The table below lists maximum atomic spin moment and volume per atom for 10 crystals that contain titanium, calculated with r2SCAN in VASP 6.6.1.

| crystal | max. spin moment of an atom (μB) | volume per atom (Å³) |
|---|---|---|
| HfTi2TaO8 (C2/m) | 0.43 | 11.4 |
| HfTi2TaO8 (Pmmm) | 0.48 | 11.4 |
| TiTaO4 (Cmmm) | 0.57 | 11.2 |
| TiIrO3 (R3c) | 0.64 | 10.8 |
| TiAlFe2 (Heusler) | 0.78 | 12.1 |
| Ti3VO8 (Immm) | 0.97 | 10.3 |
| ZrTi2VO8 (Cm) | 0.99 | 12.6 |
| HfTi2VO8 (Cm) | 0.99 | 12.5 |
| TiSnPbC (P3m1) | 1.65 | 21.2 |
| TiFeBi2O6 (Amm2) | 3.59 | 14.3 |

In most cases, the crystal with the larger volume per atom also has the larger maximum atomic spin moment. Compare HfTi2TaO8 (C2/m) with Ti3VO8: volume per atom 11.4 Å³ against 10.3 Å³, so HfTi2TaO8 (C2/m) has the larger volume per atom. Its maximum atomic spin moment, 0.43 μB, is still smaller than the 0.97 μB of Ti3VO8. The largest volume per atom in the table belongs to TiSnPbC (21.2 Å³), the smallest to Ti3VO8 (10.3 Å³).